**Density of states near the Fermi level and maximum atomic spin moment in point defects in crystals that contain iron**

This table covers 14 point defects in crystals that contain iron. Its columns hold the density of states near the Fermi level and maximum atomic spin moment, which we obtain from r2SCAN calculations in the unnamed plane-wave code. The structures come from an earlier relaxation with PBE.

| crystal | crystal structure | defect | DOS within 0.4 eV of the Fermi level (states/eV per atom) | max. spin moment of an atom (μB) |
|---|---|---|---|---|
| FeCu2GeS4 | I-42m | Ge vacancy, cell of 31 atoms | 0.3 | 3.274 |
| FeGe | P6/mmm | Ge interstitial, cell of 37 atoms | 0.5 | 2.390 |
| Fe3CoNi8 | Cmmm | Ni vacancy (site 1 of 3), cell of 23 atoms | 0.6 | 3.187 |
| MnFe2Co | P2/m | 12.5% Ni | 0.6 | 3.291 |
| Fe2CoPd | P4/mmm | 25% Cu | 0.6 | 3.142 |
| Fe5Co | Cmmm | 25% Ni | 0.6 | 2.853 |
| Fe2Ni | I4/mmm | N interstitial, cell of 28 atoms | 0.6 | 2.922 |
| MnFeNi | I4mm | Ni-on-Mn antisite, cell of 54 atoms | 0.7 | 3.318 |
| Fe3Co4Ni5 | Pmmm | 20% Ga | 0.7 | 3.027 |
| Fe | bcc | Co-doped, cell of 32 atoms | 0.7 | 2.793 |
| MnFe6Co | P4/mmm | Pd-doped, cell of 32 atoms | 0.7 | 2.979 |
| Fe3CoNi2 | Pmmm | Ga-doped, cell of 36 atoms | 0.8 | 2.948 |
| Fe4AsP | P4mm | 25% Zn | 0.8 | 2.697 |
| FeNi4 | I4/m | Ag-doped, cell of 30 atoms | 0.9 | 3.154 |

The maximum atomic spin moment ranges from 2.390 μB for the Ge interstitial in FeGe to 3.318 μB for the Ni-on-Mn antisite in MnFeNi. We see no clear link between the maximum atomic spin moment and the density of states near the Fermi level here. The 3 crystals that contain manganese have a mean maximum atomic spin moment of 3.196 μB, while the others average 2.944 μB. The Ni vacancy in Fe3CoNi8 and Ag-doped FeNi4 have nearly the same maximum atomic spin moment, 3.187 μB and 3.154 μB, yet their density of states near the Fermi level differs clearly: 0.6 states/eV per atom against 0.9 states/eV per atom.